### Crystals with the half-Heusler structure: calculated minimum direct gaps

We calculate the minimum direct gaps of 9 crystals with the half-Heusler structure with WC, using FLEUR MaX-R8.1, and collect the results in the table below. A separate r2SCAN relaxation fixed the crystal structures before this step. Note the difference in origin: the calculations give the other values, while the formula gives the mean atomic mass.

| crystal | mean atomic mass (u) | minimum direct gap (eV) |
|---|---|---|
| TiPtGe | 105.19 | 1.8 |
| TaCoSi | 89.32 | 1.6 |
| NbFeBi | 119.24 | 1.3 |
| NbFeP | 59.91 | 1.3 |
| ScNiAs | 59.52 | 1.2 |
| NbCoSi | 59.97 | 1.2 |
| VCoSi | 45.99 | 1.0 |
| HfInAu | 163.43 | 0.7 |
| CePdSn | 121.75 | 0.2 |

TiPtGe has the largest minimum direct gap in the table, 1.8 eV, and CePdSn has the smallest, 0.2 eV. In this table the mean atomic mass does not follow the minimum direct gap in any clear way. The series VCoSi 1.0 eV, NbCoSi 1.2 eV, TaCoSi 1.6 eV replaces one element by the next one down its group. The minimum direct gap grows at each step.